Each row gives maximum gap near the Fermi level and distance to the site's neighbours for one of 19 silicon-doped crystals. The values come from PBEsol calculations in VASP 6.6.1.

\begin{tabular}{lrrrr}
\hline
crystal & crystal structure & defect & max. gap near the Fermi level (eV) & mean distance to neighbours (Å) \\
\hline
KBe2BO3F2 & R32 & Si-doped, cell of 36 atoms & 2.6 & 1.638 \\
VPO5 & C2/m & Si-doped, cell of 28 atoms & 1.8 & 1.640 \\
AlBO3 & R-3c & Si-doped, cell of 40 atoms & 4.2 & 1.650 \\
Ga3AlN4 & Pm & Si-doped, cell of 32 atoms & 2.5 & 1.781 \\
GaN & zinc blende & Si-doped, cell of 32 atoms & 1.8 & 1.786 \\
Ga3InN4 & P3m1 & Si-doped, cell of 32 atoms & 0.7 & 1.807 \\
GaInO3 & R3c & Si-doped, cell of 40 atoms & 1.5 & 1.843 \\
K2SnAs2S6 & P-3 & Si-doped, cell of 33 atoms & 0.9 & 2.056 \\
GaAlP2 & P-4m2 & Si-doped, cell of 32 atoms & 1.4 & 2.283 \\
AlGa2InP4 & P-42m & Si-doped, cell of 32 atoms & 1.2 & 2.289 \\
Al2GaAsP2 & Imm2 & Si-doped, cell of 30 atoms & 1.2 & 2.328 \\
GaBAs2 & R3m & Si-doped, cell of 28 atoms & 0.3 & 2.336 \\
AlGa5As4P2 & Pmm2 & Si-doped, cell of 24 atoms & 0.7 & 2.339 \\
AlGa2AsP2 & P3m1 & Si-doped, cell of 24 atoms & 1.1 & 2.355 \\
AlInAs2 & Cm & Si-doped, cell of 24 atoms & 0.6 & 2.403 \\
RbGaSbH & P3m1 & Si-doped, cell of 36 atoms & 0.8 & 2.458 \\
K3Ag3As2 & R-3m & Si-doped, cell of 32 atoms & 0.8 & 2.479 \\
Al3Ga2SbAs4 & R3m & Si-doped, cell of 30 atoms & 0.4 & 2.514 \\
AlCuTe2 & I-42d & Si-doped, cell of 32 atoms & 0.3 & 2.683 \\
\hline
\end{tabular}

Mean maximum gap near the Fermi level: 2.5 eV for the 4 crystals that contain oxygen, 1.0 eV for the rest. The maximum gap near the Fermi level and the distance to the site's neighbours tend to move in opposite directions in this table. The tendency does not hold for Si-doped Al2GaAsP2 and Si-doped Ga3InN4. Here Si-doped Al2GaAsP2 has the larger maximum gap near the Fermi level, 1.2 eV against 0.7 eV, but a larger distance to the site's neighbours, 2.328 Å against 1.807 Å.